**Band gap, electron affinity and ionisation energy of films that contain selenium**

The table below lists the band gap, electron affinity and ionisation energy of 8 films that contain selenium, all calculated with TASK in VASP. The geometries used here come from earlier relaxations with HSE06.

| crystal | crystal structure | film | band gap (eV) | electron affinity (eV) | ionisation energy (eV) |
|---|---|---|---|---|---|
| Mg2CdSe3(010) | Cc | 6.3 Å | 3.791 | 2.43 | 6.22 |
| ZnAlAsSe(11-20) | R3m | 4.0 Å | 3.695 | 2.42 | 6.11 |
| SrAlGaSe4(100) | P4/nbm | 7.7 Å | 3.548 | 3.01 | 6.56 |
| AlCdAsSe(11-20) | R3m | 4.1 Å | 3.472 | 2.56 | 6.03 |
| MgSn2Pb2Se5(100) | Imm2 | 8.3 Å | 1.860 | 2.59 | 4.45 |
| CuBSe2(110) | I-42d | 7.4 Å | 1.671 | 3.39 | 5.06 |
| Cd4HgTe4Se(010) | Imm2 | 11.4 Å | 1.556 | 3.91 | 5.47 |
| MgSnPbSe3(11-20) | P3m1 | 6.2 Å | 1.214 | 3.29 | 4.50 |

The band gap tends to run against the electron affinity, being smaller for most crystals whose electron affinity is larger. Mg2CdSe3(010) and ZnAlAsSe(11-20) run against this tendency. Although the electron affinity of Mg2CdSe3(010) is larger, 2.43 eV as against 2.42 eV, its band gap (3.791 eV) is larger than that of ZnAlAsSe(11-20) (3.695 eV). The largest band gap in the table belongs to Mg2CdSe3(010), at 3.791 eV, while MgSnPbSe3(11-20) has the smallest, at 1.214 eV.